**Point defects in crystals that contain oxygen: gap between filled and empty levels, outward shift of the neighbours and maximum shift of a host atom**

The following table contains calculated gap between filled and empty levels, outward shift of the neighbours and maximum shift of a host atom for 9 point defects in crystals that contain oxygen. The calculations used PBEsol as implemented in VASP.

| crystal | crystal structure | defect | gap between filled and empty levels (eV) | mean outward shift of neighbours (Å) | max. shift of a host atom (Å) |
|---|---|---|---|---|---|
| MgZn2O3 | P-3m1 | Zn vacancy, cell of 23 atoms | 0.000 | 0.11 | 0.13 |
| SnO2 | I4/m | Sn vacancy, cell of 35 atoms | 0.000 | 0.08 | 0.19 |
| Ba3MgNb2O9 | P-3m1 | Ba vacancy (site 1 of 2), cell of 29 atoms | 0.000 | 0.03 | 0.07 |
| In2O3 | Ia-3 | O vacancy, cell of 39 atoms | 0.832 | 0.00 | 0.10 |
| LaAlO3 | Imma | O vacancy (site 2 of 2), cell of 39 atoms | 1.438 | 0.00 | 0.05 |
| Sc3BiO6 | R3 | Sc-on-Bi antisite, cell of 40 atoms | 3.224 | -0.17 | 0.28 |
| Si2GeSnO8 | Pmmm | O vacancy (next to 1 O, 2 Si and 1 Sn), cell of 35 atoms | 2.085 | -0.21 | 0.83 |
| Ga2Si2O7 | C2/m | Si-on-Ga antisite, cell of 33 atoms | 0.000 | -0.24 | 0.69 |
| Sc2ZnSiO6 | P2_1/c | Si-on-Zn antisite, cell of 40 atoms | 0.000 | -0.24 | 0.29 |

Crystals with a larger outward shift of the neighbours generally have a smaller maximum shift of a host atom. The Zn vacancy in MgZn2O3 and the O vacancy in LaAlO3 are one exception. The Zn vacancy in MgZn2O3 has the larger outward shift of the neighbours of the two, 0.11 Å compared with 0.00 Å, while its maximum shift of a host atom, 0.13 Å, is larger than that of the O vacancy in LaAlO3, 0.05 Å.

The Sn vacancy in SnO2 and the O vacancy in In2O3 also run counter to the tendency. Although the Sn vacancy in SnO2 has the larger outward shift of the neighbours, at 0.08 Å compared with 0.00 Å, its maximum shift of a host atom of 0.19 Å is larger than the 0.10 Å of the O vacancy in In2O3. For the 3 crystals that contain silicon, the outward shift of the neighbours averages -0.23 Å. The remaining crystals average 0.01 Å.